# Density and mean nearest-neighbour distance for a set of crystals that contain indium

We calculate the density and mean nearest-neighbour distance of 16 crystals that contain indium. We use PBEsol+D3(BJ) and run the calculations in VASP 6.6.1. The table below shows the results. No calculation gives the mean atomic mass. We take it from the formula.

| crystal | density (g/cm³) | mean atomic mass (u) | mean nearest-neighbour distance (Å) |
|---|---|---|---|
| Al5InN6 (P31m) | 4.21 | 28 | 1.90 |
| InBP2 (P-4m2) | 4.56 | 47 | 2.15 |
| InP (zinc blende) | 4.90 | 73 | 2.52 |
| AlInAs2 (P-4m2) | 4.91 | 73 | 2.49 |
| CuInS2 (P-4m2) | 4.99 | 61 | 2.31 |
| Al2In4Sb5P (P3m1) | 5.29 | 96 | 2.64 |
| InCuSeS (Pmm2) | 5.53 | 72 | 2.34 |
| In4As3P (Amm2) | 5.56 | 89 | 2.57 |
| Al2In2BiAs3 (Pm) | 5.58 | 90 | 2.51 |
| InAs (zinc blende) | 5.75 | 95 | 2.61 |
| GaInSbAs (Pmm2) | 5.76 | 95 | 2.55 |
| InCuSe2 (P-4m2) | 5.97 | 84 | 2.43 |
| InTe (P6_3/mmc) | 6.09 | 121 | 2.78 |
| InSe (rock salt) | 6.82 | 97 | 2.87 |
| InN (wurtzite) | 7.03 | 64 | 2.14 |
| In2Au (antifluorite) | 10.56 | 142 | 2.79 |

Crystals with a higher mean atomic mass mostly have a larger mean nearest-neighbour distance as well. An exception is InCuSe2 against InP: InCuSe2 has the higher mean atomic mass of the two (84 u against 73 u), yet its mean nearest-neighbour distance of 2.43 Å is smaller than that of InP (2.52 Å). InSe has the largest mean nearest-neighbour distance in the table, at 2.87 Å. Al5InN6 has the smallest, at 1.90 Å.